The 14 crystals of three elements considered here were each calculated with SCAN, using VASP, and their effective hole mass and minimum direct gap are collected in the table. Structural relaxation was carried out beforehand with a different method, PBE.

```
crystal           hole mass (mₑ)  minimum direct gap (eV)
BaTiO3 (R3m)                 1.6                    3.439
Ta3VO10 (Pm)                 3.1                    1.789
Li2PdH4 (I4/mmm)             1.4                    2.339
SrCeO3 (P3m1)                3.2                    2.194
KSbSe2 (P2/c)                1.4                    1.392
AgAsS2 (R-3m)                0.3                    1.288
LuNbO4 (P-4m2)               1.5                    2.469
Zn3SnO4 (P3m1)               0.9                    0.734
Hf3TiO8 (Pmm2)               1.7                    3.112
Al4AsP3 (Cm)                 0.3                    2.055
PbClF (P4/nmm)               1.5                    3.748
Si2Ge3Sn (I-4m2)             0.1                    0.354
SrCO3 (Pnma)                 2.6                    5.096
Zn4TeSe3 (P-43m)             0.2                    1.374
```

On the whole, a larger minimum direct gap is accompanied by a larger effective hole mass. One departure from the trend concerns PbClF and SrCeO3. With 3.748 eV against 2.194 eV, PbClF has the larger minimum direct gap, but its effective hole mass (1.5 mₑ) is smaller than that of SrCeO3 (3.2 mₑ). Averaged over the 7 crystals that contain oxygen, the effective hole mass is 2.1 mₑ. The remaining crystals average 0.7 mₑ.